The following table brings together 11 crystals of space group R-3m, with volume per atom and maximum zone-centre phonon frequency without LO shift for each, as calculated with PBEsol in the program Quantum ESPRESSO.

```
crystal,volume per atom (Å³),"max. phonon at Γ, no LO shift (cm⁻¹)"
V2CO,9.0,784.94
AlAgO2,11.0,695.41
ScAgO2,13.5,637.91
RuMo,14.3,161.98
RbTlO2,16.6,411.70
GaP,20.2,459.07
InTlS2,23.4,268.80
AuIrTe2,27.1,225.79
Sb,29.9,139.20
K4SeS,34.4,177.06
K4CdP2,34.7,347.13
```

In most cases, the crystals with the higher maximum zone-centre phonon frequency without LO shift turn out to be the ones with the smaller volume per atom. K4CdP2 and RuMo go against the tendency: K4CdP2 has the higher maximum zone-centre phonon frequency without LO shift of the two (347.13 cm⁻¹ against 161.98 cm⁻¹), while its volume per atom is larger (34.7 Å³ against 14.3 Å³). Taken as a group, the 4 crystals that contain oxygen reach an average maximum zone-centre phonon frequency without LO shift of 632.49 cm⁻¹, whereas the rest average 254.15 cm⁻¹.